A table of 16 films with (11-20) faces is given below, with the surface energy and mean nearest-neighbour distance of each. These quantities were computed with PET-OMAD-S, and UPET 0.3.1 was used for the calculations.

```json
[
  {"crystal": "ZrTe(11-20)", "crystal structure": "NiAs type", "film": "3.7 Å", "surface energy (J/m²)": 0.840, "mean nearest-neighbour distance (Å)": 2.893},
  {"crystal": "BaCd2P2(11-20)", "crystal structure": "P-3m1", "film": "8.9 Å", "surface energy (J/m²)": 0.644, "mean nearest-neighbour distance (Å)": 2.697},
  {"crystal": "NaAgBrCl(11-20)", "crystal structure": "R3m", "film": "6.1 Å", "surface energy (J/m²)": 0.245, "mean nearest-neighbour distance (Å)": 2.587},
  {"crystal": "AlIn2SbAs2(11-20)", "crystal structure": "P3m1", "film": "8.6 Å", "surface energy (J/m²)": 0.457, "mean nearest-neighbour distance (Å)": 2.582},
  {"crystal": "In2AsP(11-20)", "crystal structure": "R3m", "film": "6.4 Å", "surface energy (J/m²)": 0.627, "mean nearest-neighbour distance (Å)": 2.556},
  {"crystal": "Mg3HgSeS3(11-20)", "crystal structure": "P3m1", "film": "4.1 Å", "surface energy (J/m²)": 0.256, "mean nearest-neighbour distance (Å)": 2.458},
  {"crystal": "InCuSeS(11-20)", "crystal structure": "P3m1", "film": "6.0 Å", "surface energy (J/m²)": 0.326, "mean nearest-neighbour distance (Å)": 2.356},
  {"crystal": "GaAlP2(11-20)", "crystal structure": "R3m", "film": "5.8 Å", "surface energy (J/m²)": 0.994, "mean nearest-neighbour distance (Å)": 2.332},
  {"crystal": "ZnS(11-20)", "crystal structure": "wurtzite", "film": "7.7 Å", "surface energy (J/m²)": 0.454, "mean nearest-neighbour distance (Å)": 2.262},
  {"crystal": "TaNbN2(11-20)", "crystal structure": "P-6m2", "film": "7.3 Å", "surface energy (J/m²)": 2.950, "mean nearest-neighbour distance (Å)": 2.117},
  {"crystal": "TaNbC(11-20)", "crystal structure": "P3m1", "film": "4.7 Å", "surface energy (J/m²)": 3.255, "mean nearest-neighbour distance (Å)": 2.093},
  {"crystal": "Ta2CN(11-20)", "crystal structure": "P3m1", "film": "4.8 Å", "surface energy (J/m²)": 1.754, "mean nearest-neighbour distance (Å)": 2.001},
  {"crystal": "ZnAl3C3(11-20)", "crystal structure": "R3m", "film": "6.8 Å", "surface energy (J/m²)": 1.880, "mean nearest-neighbour distance (Å)": 1.956},
  {"crystal": "CoAgO2(11-20)", "crystal structure": "R-3m", "film": "8.5 Å", "surface energy (J/m²)": 1.544, "mean nearest-neighbour distance (Å)": 1.906},
  {"crystal": "LiCoO2(11-20)", "crystal structure": "P6_3mc", "film": "7.1 Å", "surface energy (J/m²)": 2.239, "mean nearest-neighbour distance (Å)": 1.862},
  {"crystal": "MgBC(11-20)", "crystal structure": "P-6m2", "film": "5.7 Å", "surface energy (J/m²)": 1.730, "mean nearest-neighbour distance (Å)": 1.839}
]
```

Of all crystals in the table, TaNbC(11-20) has the highest surface energy, 3.255 J/m², while NaAgBrCl(11-20) has the lowest surface energy, 0.245 J/m². As a rule, crystals with a higher surface energy are seen to have a smaller mean nearest-neighbour distance, although there are exceptions.

The trend does not hold everywhere. Compared with Mg3HgSeS3(11-20), ZrTe(11-20) has a higher surface energy (0.840 J/m² against 0.256 J/m²), but its mean nearest-neighbour distance is larger (2.893 Å against 2.458 Å). Another exception is seen when TaNbC(11-20) is compared with MgBC(11-20). Although the surface energy of TaNbC(11-20) is higher (3.255 J/m² versus 1.730 J/m²), the mean nearest-neighbour distance of TaNbC(11-20) is larger, with 2.093 Å against 1.839 Å. The table can be split into the 3 crystals that contain tantalum and the rest. The mean surface energy is 2.653 J/m² for the first group and 0.941 J/m² for the second.